Calculated volume per atom, formation energy and density for crystals that contain selenium

What follows is a table of volume per atom, formation energy and density for 13 crystals that contain selenium, computed with PET-OMat-S+D3(BJ) in UPET 0.3.1. Keep in mind that the mean atomic mass is simply worked out from the formula.

| crystal | mean atomic mass (u) | volume per atom (Å³) | formation energy (eV/atom) | density (g/cm³) |
|---|---|---|---|---|
| Al4Te2SeS (P3m1) | 59 | 26.51 | -0.475 | 3.7 |
| AlGaInSe2S (Cm) | 67 | 24.99 | -0.630 | 4.4 |
| YAlSe3 (Imma) | 71 | 22.87 | -1.225 | 5.1 |
| Zn2BeTeSe2 (P3m1) | 71 | 22.35 | -0.560 | 5.3 |
| GaSe (P-6m2) | 74 | 24.48 | -0.557 | 5.0 |
| Sn3Se4S2 (P-3m1) | 82 | 24.55 | -0.426 | 5.5 |
| Sb2Se3 (C2/m) | 96 | 26.74 | -0.237 | 6.0 |
| As2Te2Se (R-3m) | 97 | 25.73 | -0.073 | 6.2 |
| W2Se3S (P-6m2) | 106 | 19.36 | -0.650 | 9.1 |
| Sb2Te2Se (R3m) | 116 | 29.87 | -0.162 | 6.4 |
| BiSbSe2 (P3m1) | 122 | 28.20 | -0.295 | 7.2 |
| Bi6Te3Se2S4 (Cm) | 128 | 28.78 | -0.323 | 7.4 |
| HgPbSe2 (P3m1) | 141 | 31.88 | -0.148 | 7.4 |

The largest volume per atom in the table belongs to HgPbSe2 at 31.88 Å³, and the smallest to W2Se3S at 19.36 Å³. In general, a larger volume per atom comes with a higher formation energy in this table. Not every crystal follows the trend. For Bi6Te3Se2S4 the volume per atom is 28.78 Å³, larger than the 25.73 Å³ of As2Te2Se, and still its formation energy (-0.323 eV/atom) is lower than that of As2Te2Se (-0.073 eV/atom). One more exception concerns AlGaInSe2S and GaSe. The volume per atom is 24.99 Å³ for AlGaInSe2S and 24.48 Å³ for GaSe, so the volume per atom of AlGaInSe2S is larger. Even so, AlGaInSe2S ends up with a formation energy of -0.630 eV/atom, which is lower than the -0.557 eV/atom of GaSe. Mean volume per atom: 28.27 Å³ for the 3 crystals that contain antimony, 25.15 Å³ for all the others.